Results for minimum direct gap and mean nearest-neighbour distance of sheets that contain tellurium

The table lists the minimum direct gap and mean nearest-neighbour distance of 13 sheets that contain tellurium, as calculated with PBE in the unnamed plane-wave code.

<table>
<tr><th>crystal</th><th>minimum direct gap (eV)</th><th>mean nearest-neighbour distance (Å)</th></tr>
<tr><td>Al4TeSeS2</td><td>1.541</td><td>2.40</td></tr>
<tr><td>MoTeSe</td><td>1.275</td><td>2.62</td></tr>
<tr><td>Sc2Te3</td><td>1.103</td><td>2.89</td></tr>
<tr><td>Bi2Sb2Te5S</td><td>1.041</td><td>2.95</td></tr>
<tr><td>GaSbTe2Se</td><td>0.985</td><td>2.61</td></tr>
<tr><td>BiAs3Te4Se2</td><td>0.944</td><td>2.83</td></tr>
<tr><td>Bi2P2Te2SeS3</td><td>0.925</td><td>2.52</td></tr>
<tr><td>As2Te3</td><td>0.705</td><td>2.73</td></tr>
<tr><td>SbAsTe2Se</td><td>0.602</td><td>2.85</td></tr>
<tr><td>TiTeSe</td><td>0.577</td><td>2.63</td></tr>
<tr><td>GaInTe3</td><td>0.259</td><td>2.75</td></tr>
<tr><td>Ga2Bi2Te2SeS3</td><td>0.258</td><td>2.64</td></tr>
<tr><td>Ga4Te3Se2S</td><td>0.178</td><td>2.50</td></tr>
</table>

Of all entries, Al4TeSeS2 has the largest minimum direct gap, at 1.541 eV, while Ga4Te3Se2S has the smallest, at 0.178 eV. Across these crystals, the mean nearest-neighbour distance gives no clear indication of the minimum direct gap. A mean minimum direct gap of 0.420 eV is found for the 4 crystals that contain gallium, compared with 0.968 eV for the rest.